## Calculated band gaps of crystals of space group P1

The table lists 14 crystals of space group P1 with their band gaps, calculated with PBE in CP2K 2026.2. The crystal structures had been relaxed beforehand with PBEsol. Unlike the other columns, the mean atomic mass is fixed by the formula.

| crystal | band gap (eV) | mean atomic mass (u) |
|---|---|---|
| Al2GaInS5O | 1.362 | 41.48 |
| PdPt7Si7Ge | 0.000 | 108.83 |
| Si8GeSn3 | 0.376 | 54.45 |
| La3Y3TaNbS14 | 0.984 | 63.92 |
| ZrSi3Sn2O12 | 2.520 | 33.60 |
| Al3Ga2In6BSb12 | 0.000 | 99.22 |
| La3Y3TaNbO14 | 3.180 | 53.70 |
| MnIrB2P2 | 0.000 | 55.12 |
| Li3AgC2O6 | 2.635 | 20.73 |
| ZrHf2Si3N8 | 2.701 | 46.04 |
| La3Y3TaNbSe14 | 0.684 | 93.77 |
| Pd4Te3SeS4 | 0.000 | 84.64 |
| Al3GaIn6B2Sb12 | 0.000 | 96.76 |
| ZrTi2Si3O12 | 4.165 | 25.73 |

La3Y3TaNbO14 3.180 eV, La3Y3TaNbS14 0.984 eV, La3Y3TaNbSe14 0.684 eV: one element moves down its group of the periodic table, and the band gap decreases each time. As a rule, the band gap falls as the mean atomic mass rises in this table. Against the tendency, the band gap of La3Y3TaNbO14 is larger than that of ZrSi3Sn2O12 (3.180 eV against 2.520 eV), although La3Y3TaNbO14 has the higher mean atomic mass (53.70 u against 33.60 u). For Si8GeSn3 and La3Y3TaNbO14, the mean atomic masses nearly coincide at 54.45 u and 53.70 u, whereas the band gap is 0.376 eV for Si8GeSn3 and 3.180 eV for La3Y3TaNbO14. It should be kept in mind that PBE usually gives band gaps smaller than those measured. Calculations like these leave open whether all of the crystals can be made, and some of them exist only on paper.